What follows are 9 films with (0001) faces with their mean nearest-neighbour distance and surface energy. Every value comes from our own SevenNet-0 calculations in SevenNet.

```
crystal,crystal structure,film,mean nearest-neighbour distance (Å),surface energy (J/m²)
Sc3Al(0001),P6_3/mmc,9.9 Å,3.0469,1.1
Re(0001),P6_3/mmc,6.7 Å,2.7081,2.3
TaNb2Ru9(0001),P-3m1,6.7 Å,2.6876,2.2
Cu3Sn(0001),P6_3/mmc,8.6 Å,2.6420,0.9
Nb2Mn(0001),P-3m1,11.4 Å,2.5956,2.2
WSi2(0001),P6_422,11.1 Å,2.5279,1.1
Co2Ni(0001),CdI2 type,6.0 Å,2.4845,1.8
LaOF(0001),R-3m,6.7 Å,2.4401,0.8
SiO2(0001),P3_121,12.7 Å,1.6060,2.2
```

Plotting the surface energy against the mean nearest-neighbour distance for this set gives no clear pattern. For Co2Ni(0001) the mean nearest-neighbour distance is 2.4845 Å and the surface energy is 1.8 J/m². For LaOF(0001) the mean nearest-neighbour distance is almost the same, 2.4401 Å, but the surface energy is 0.8 J/m².